Mean nearest-neighbour distance and surface energy in films with (11-20) faces that contain bismuth

This table holds mean nearest-neighbour distance and surface energy of 14 films with (11-20) faces that contain bismuth. Each value is a PET-OMat-S result from UPET.

| crystal | crystal structure | film | mean nearest-neighbour distance (Å) | surface energy (J/m²) |
|---|---|---|---|---|
| NaBiSeS(11-20) | R3m | 4.1 Å | 2.6294 | 0.22 |
| Ga2AuBi3(11-20) | P6/mmm | 8.2 Å | 2.9606 | 0.22 |
| AgBiAsI(11-20) | R3m | 6.2 Å | 2.7442 | 0.22 |
| Bi(11-20) | R-3m | 4.6 Å | 3.0339 | 0.26 |
| In2Bi(11-20) | P6_3/mmc | 8.3 Å | 3.1762 | 0.28 |
| AlInBiSb(11-20) | R3m | 9.2 Å | 2.7603 | 0.36 |
| Al2BiAs(11-20) | R3m | 4.3 Å | 2.5143 | 0.36 |
| PtBi(11-20) | NiAs type | 4.4 Å | 2.7530 | 0.37 |
| Al3GaBiAs3(11-20) | R3m | 4.1 Å | 2.4699 | 0.41 |
| SrZrBi2(11-20) | R-3m | 4.3 Å | 3.0458 | 0.47 |
| Cu2SnBi(11-20) | P-6m2 | 4.2 Å | 2.5510 | 0.58 |
| MnBi(11-20) | NiAs type | 8.4 Å | 2.8214 | 0.73 |
| La2BiSb(11-20) | R-3m | 6.9 Å | 3.2344 | 0.88 |
| B3BiSbAs(11-20) | P3m1 | 7.3 Å | 2.1650 | 0.93 |

Here the surface energy varies without a clear connection to the mean nearest-neighbour distance. 3.2344 Å for La2BiSb(11-20) is the largest mean nearest-neighbour distance listed. The smallest is 2.1650 Å, for B3BiSbAs(11-20).